# Effective hole mass, band gap and elastic constant C12 of crystals that contain selenium

This table collects calculated values for 12 crystals that contain selenium. The properties shown are effective hole mass, band gap and elastic constant C12, and every value comes from PBEsol calculations in VASP 6.6.1.

| crystal | structure | hole mass (mₑ) | band gap (eV) | C12 (GPa) |
|---|---|---|---|---|
| MgSe | zinc blende | 0.49 | 2.523 | 42 |
| Mg4Te3Se | P-4m2 | 0.44 | 2.104 | 24 |
| LiAsSe2 | R3m | 0.44 | 0.483 | 29 |
| Mg3Zn2CdSe6 | P3m1 | 0.43 | 1.218 | 43 |
| CdSe2 | Pa-3 | 0.37 | 0.561 | 47 |
| Zn2BeSeS2 | I-4m2 | 0.37 | 2.321 | 36 |
| RbAu3Se2 | P-3m1 | 0.36 | 1.069 | 15 |
| MgHfSe3 | R-3 | 0.35 | 1.140 | 46 |
| KAu3Se2 | P-3m1 | 0.34 | 0.839 | 19 |
| MgZn3Se4 | P-4m2 | 0.28 | 1.480 | 30 |
| Mg3Hg2Se5 | I-4m2 | 0.27 | 0.563 | 31 |
| ZnSe | wurtzite | 0.26 | 1.275 | 51 |

It is natural to ask whether the elastic constant C12 and the effective hole mass are linked. For the crystals in this table, there is no clear sign that they are. The crystal with the highest elastic constant C12 is ZnSe (51 GPa), and the one with the lowest elastic constant C12 is RbAu3Se2 (15 GPa). Measured band gaps are usually larger than those calculated with PBEsol.